## Results for crystals that contain antimony: densities of states near the Fermi level

For 9 crystals that contain antimony, the table gives the densities of states near the Fermi level as we calculate them with PBE, using CP2K. The crystal structures come from an earlier relaxation with LDA. Unlike the other columns, the mean atomic mass follows directly from the formula.

| crystal | DOS within 0.2 eV of the Fermi level (states/eV per atom) | mean atomic mass (u) |
|---|---|---|
| NiSnSb2 (R3m) | 0.61 | 105.23 |
| Ag2Au2PdSb (P-4m2) | 0.41 | 139.64 |
| NbSbSe4 (Cmmm) | 0.38 | 88.43 |
| Mn2Co4GeSb (R-3m) | 0.24 | 67.50 |
| In4Sb2AsN (R3m) | 0.20 | 98.97 |
| Ga4Sb2AsN (R3m) | 0.19 | 76.42 |
| Al4Sb2AsN (R3m) | 0.19 | 55.05 |
| B4Sb2AsN (R3m) | 0.10 | 46.96 |
| Al2InBSb4 (R3m) | 0.06 | 83.33 |

In most cases, a higher mean atomic mass goes with a higher density of states near the Fermi level. The tendency does not hold for Al2InBSb4 and Al4Sb2AsN. Although Al2InBSb4 has the higher mean atomic mass of the two, 83.33 u against 55.05 u, its density of states near the Fermi level of 0.06 states/eV per atom is lower than the 0.19 states/eV per atom of Al4Sb2AsN. Averaged over the 4 crystals that contain arsenic, the density of states near the Fermi level is 0.17 states/eV per atom, against 0.34 states/eV per atom for the remaining crystals.